**Results: band gaps of crystals that contain oxygen**

The values of band gaps shown here for 9 crystals that contain oxygen come from LDA calculations carried out in GPAW. For the structures, we used geometries relaxed with PBE. No calculation is needed for the mean atomic mass, which is fixed by the chemical formula.

```
crystal    structure  mean atomic mass (u)  band gap (eV)
MnAs2O6        P-31m                    33            0.2
SrAl2SnO6        R32                    36            0.6
ZnSnO3           R-3                    46            1.2
LaScO3          P3m1                    46            3.4
GaCuO2      P6_3/mmc                    41            0.7
SiSn3O8         Pmmm                    43            0.7
YNbO4           P2/c                    41            3.2
ZrHfGe2O8       P422                    45            3.5
Hf3NbO8         Pmm2                    63            0.0
```

The table shows no clear relationship between the band gap and the mean atomic mass. ZrHfGe2O8 has the largest band gap in the table, at 3.5 eV, while Hf3NbO8 has the smallest band gap, at 0.0 eV.

Band gaps calculated with LDA are usually smaller than measured ones.